Results for crystals of space group Pmm2 that contain oxygen, minimum optical phonon frequency and lattice parameter c

The table below gives the minimum optical phonon frequency and lattice parameter c of 9 crystals of space group Pmm2 that contain oxygen, all calculated with PBE in VASP 6.6.1.

```
crystal    min. optical phonon at Γ (cm⁻¹)   c (Å)
LiNbSO                               150.3  5.1521
YTaPb2O6                             −89.1  5.1246
CaTi2PbO6                             78.1  4.7478
HfTiGe2O6                           −166.4  4.4671
HfTiSn2O6                            −53.1  4.4618
HfTiPb2O6                            −45.5  4.2968
NaLaZr2O6                             51.1  4.2000
BaSrTi2O6                            −97.8  4.1023
KLiTa2O6                              73.7  4.0410
```

LiNbSO has the highest minimum optical phonon frequency in the table (150.3 cm⁻¹). The lowest minimum optical phonon frequency belongs to HfTiGe2O6 (−166.4 cm⁻¹). The minimum optical phonon frequency does not follow the lattice parameter c in any clear way in this set.

The minimum optical phonon frequency increases step by step along HfTiGe2O6 −166.4 cm⁻¹, HfTiSn2O6 −53.1 cm⁻¹, HfTiPb2O6 −45.5 cm⁻¹, where only one element moves down a group. The mean minimum optical phonon frequency is −88.3 cm⁻¹ for the 3 crystals that contain hafnium and 27.7 cm⁻¹ for the remainder.

A negative entry among the phonon frequencies is how the table marks an imaginary frequency, and it means the structure is not stable as given.